**The distance to the site's neighbours, change in volume per atom and density of states near the Fermi level of point defects in crystals that contain germanium**

Each row of the table is one of 16 point defects in crystals that contain germanium. The columns give the distance to the site's neighbours, change in volume per atom and density of states near the Fermi level from LDA calculations. VASP was used for all of them.

\begin{tabular}{lrrrrr}
\hline
crystal & crystal structure & defect & mean distance to neighbours (Å) & change in volume (\%) & DOS within 0.4 eV of the Fermi level (states/eV per atom) \\
\hline
CdGeBi2 & P-4m2 & 6.25\% Sn & 2.9745 & -0.6 & 0.45 \\
Ti4AlGeC2 & P-6m2 & In-doped, cell of 32 atoms & 2.9141 & 1.6 & 0.37 \\
TaMoSi3Ge & P4mm & 8.33\% Zn & 2.6513 & 0.6 & 0.30 \\
Pd3PtSi2Ge2 & Pm & 12.5\% Pb & 2.7554 & 2.1 & 0.27 \\
PdPt3Si2Ge2 & Pm & 12.5\% Al & 2.6378 & -0.4 & 0.26 \\
WSiGe & I4mm & 20\% Ta & 2.6709 & 1.3 & 0.24 \\
Si6GeC5 & Pmm2 & 16.7\% Ga & 1.9732 & 2.3 & 0.20 \\
W2Si3Ge & I4\_1md & Ga-doped, cell of 24 atoms & 2.6500 & 0.6 & 0.19 \\
SiGe2C & R3m & P-doped, cell of 28 atoms & 2.3017 & -0.1 & 0.16 \\
Ge & diamond & 6.25\% Al & 2.4341 & 0.5 & 0.16 \\
Si7Ge6C & Cm & 14.3\% Ga & 2.4173 & 0.7 & 0.16 \\
Si2GeSn & P3m1 & As-doped, cell of 32 atoms & 2.5615 & 0.1 & 0.15 \\
SiGe2Sn & P3m1 & Sb-doped, cell of 36 atoms & 2.6006 & 0.3 & 0.14 \\
MoSiGe & Pmn2\_1 & 12.5\% W & 2.6166 & 0.1 & 0.13 \\
Si2Ge2SnC & Imm2 & Bi-doped, cell of 30 atoms & 2.4770 & 1.4 & 0.11 \\
Ge3Sn & R3m & Si-doped, +0.5\% biaxial strain in the (0001) plane, cell of 28 atoms & 2.4625 & -0.3 & 0.09 \\
\hline
\end{tabular}

A larger distance to the site's neighbours usually means a higher density of states near the Fermi level in this table. The link is a tendency, not an exact one. One exception is MoSiGe with 12.5% W against Si6GeC5 with 16.7% Ga. MoSiGe with 12.5% W has the larger distance to the site's neighbours (2.6166 Å against 1.9732 Å). Yet its density of states near the Fermi level is lower: 0.13 states/eV per atom against 0.20 states/eV per atom. CdGeBi2 with 6.25% Sn has the largest distance to the site's neighbours here, 2.9745 Å. Si6GeC5 with 16.7% Ga has the smallest, 1.9732 Å.